### The mean nearest-neighbour distance, formation energy and density of crystals that contain carbon from calculation

The table lists the mean nearest-neighbour distance, formation energy and density of 11 crystals that contain carbon, calculated with PBE in VASP. The column for mean atomic mass followed from the composition alone and did not depend on the calculations.

```
crystal,mean nearest-neighbour distance (Å),mean atomic mass (u),formation energy (eV/atom),density (g/cm³)
Zr2Hf2C3N (R3m),2.298,74,-1.2067,9.70
Zr2TiVC4 (Pmmm),2.235,41,-0.6611,5.98
ZrNb3Mo2C3 (P3m1),2.176,66,-0.4341,7.89
HfWC (Pnma),2.173,125,-0.4158,14.67
LaMn2Ge2C (P4/mmm),2.293,68,-0.3805,7.57
WC (WC type),2.209,98,-0.2007,15.41
NbSi5C6 (P3m1),1.916,25,-0.1253,3.80
LiC6 (P6/mmm),1.571,11,-0.1251,2.17
Si5GeSnC5 (P3),1.974,33,0.1035,4.23
TaSi4Ge4C (R3m),2.283,60,0.3685,5.00
Sn3C5 (P-43m),1.861,52,1.1560,6.55
```

The extremes of the density were 15.41 g/cm³ for WC and 2.17 g/cm³ for LiC6. The mean atomic mass tended to rise with the density. Against this tendency, the density of Zr2TiVC4 (5.98 g/cm³) exceeded that of TaSi4Ge4C (5.00 g/cm³), while the mean atomic mass of Zr2TiVC4, at 41 u, was lower than that of TaSi4Ge4C, at 60 u. The comparison of TaSi4Ge4C and Zr2TiVC4 showed that the heavier atoms of TaSi4Ge4C were outweighed by the room they occupied. Its volume per atom was 19.800 Å³, against 11.429 Å³, and since density is mean atomic mass divided by volume per atom, TaSi4Ge4C was the less dense of the two. A mean density of 4.34 g/cm³ was found for the 3 crystals that contain silicon, and one of 8.74 g/cm³ for the rest.